### Densities of states near the Fermi level computed for crystals that contain tellurium

For 12 crystals that contain tellurium we compute the densities of states near the Fermi level with LDA (VWN), using FLEUR, and collect the results in the table below. All structures enter these calculations after a prior relaxation with rev-vdW-DF2. The formula of each crystal fixes its mean atomic mass, so this column is not a computed result.

| crystal | DOS within 0.2 eV of the Fermi level (states/eV per atom) | mean atomic mass (u) |
|---|---|---|
| TaMoTe2SeS (P3m1) | 0.591 | 107.2 |
| AlAuTeSe (P4/nmm) | 0.252 | 107.6 |
| TaMoTe2Se2 (P-6m2) | 0.788 | 115.0 |
| TaCrTe4 (P-6m2) | 0.857 | 123.9 |
| ReWTe2Se2 (P3m1) | 0.593 | 130.5 |
| TaMoTe4 (P-6m2) | 0.550 | 131.2 |
| TaPtTe2Se2 (P3m1) | 0.490 | 131.5 |
| WSnTe4 (P2/m) | 0.523 | 135.5 |
| TaWTe4 (P-6m2) | 0.560 | 145.9 |
| ReTe2 (R3m) | 0.833 | 147.1 |
| InPbTe (R-3m) | 0.226 | 149.9 |
| Ta2Te (P4/nmm) | 0.722 | 163.2 |

The mean atomic mass does not follow the density of states near the Fermi level in any evident way here.